## Estimated Vickers hardness and volume per atom across elemental crystals

We calculated the estimated Vickers hardness and volume per atom of 7 elemental crystals with r2SCAN, using VASP 6.6.1, and collect the values below.

```
crystal        estimated Vickers hardness (GPa)  volume per atom (Å³)
C (diamond)                                82.8                   5.7
Si (Ia-3)                                  11.7                  18.3
Si (diamond)                               10.5                  20.1
Ge (P4_32_12)                               8.3                  21.0
Si (Cmcm)                                   8.0                  21.6
Sn (diamond)                                3.8                  35.4
Sn (Cmcm)                                   3.1                  38.1
```

Ordering the crystals by volume per atom gives precisely the opposite sequence to ordering them by estimated Vickers hardness. Of all entries, Sn (Cmcm) has the largest volume per atom, 38.1 Å³, and C the smallest, 5.7 Å³.